The following data cover 18 films with (100) faces. For each crystal they give the band gap and ionisation energy, calculated with PBE0@PBE in GPAW. All calculations start from structures that had been relaxed with PBEsol.

| crystal | crystal structure | film | band gap (eV) | ionisation energy (eV) |
|---|---|---|---|---|
| NbPO5(100) | P4/nmm | 16.1 Å | 5.2 | 9.327 |
| ZnCl2(100) | Pna2_1 | 9.6 Å | 5.5 | 8.602 |
| GaPO4(100) | I-4 | 7.4 Å | 5.9 | 10.330 |
| ZnGeN2(100) | Pna2_1 | 13.6 Å | 3.1 | 6.831 |
| MgZn4S5(100) | I-4 | 12.8 Å | 3.5 | 7.208 |
| MgZn2Te2Se(100) | Imm2 | 8.5 Å | 3.6 | 6.372 |
| ZrSiO4(100) | I4_1/amd | 9.9 Å | 7.1 | 9.100 |
| ZrHfO4(100) | Pmmn | 5.4 Å | 5.1 | 6.212 |
| Al3In2As5(100) | Imm2 | 6.2 Å | 1.6 | 5.934 |
| Ga3SbAs2(100) | Imm2 | 6.2 Å | 1.4 | 5.529 |
| Ga5SbAs4(100) | Imm2 | 8.2 Å | 2.1 | 5.539 |
| MgSiN2(100) | Pna2_1 | 5.3 Å | 4.3 | 6.116 |
| RbPC2N2(100) | – | 9 Å, P at the surface | 4.5 | 6.061 |
| CsCSN(100) | Pnma | 7.9 Å | 5.8 | 6.552 |
| Pb5Te2Se3(100) | C2/m | 12.7 Å | 2.0 | 5.378 |
| GeO2(100) | P4_12_12 | 7.5 Å | 5.4 | 9.336 |
| SiGeO4(100) | P-42_1m | 6.5 Å | 5.7 | 10.257 |
| AlInO3(100) | C2/m | 12.6 Å | 4.8 | 8.223 |

ZrSiO4(100) shows the largest band gap in the table, with 7.1 eV. Ga3SbAs2(100) lies at the other end, with 1.4 eV. Where the ionisation energy is higher, the band gap is usually larger as well. One exception concerns NbPO5(100) and CsCSN(100). Of the two, NbPO5(100) has the higher ionisation energy, at 9.327 eV compared with 6.552 eV. Its band gap of 5.2 eV is nevertheless smaller than the 5.8 eV found for CsCSN(100). A further exception is ZnGeN2(100), which has a higher ionisation energy than RbPC2N2(100) (6.831 eV against 6.061 eV). Its band gap, however, is smaller, at 3.1 eV against 4.5 eV. The 3 crystals that contain arsenic have a mean band gap of 1.7 eV. The remaining crystals average 4.8 eV.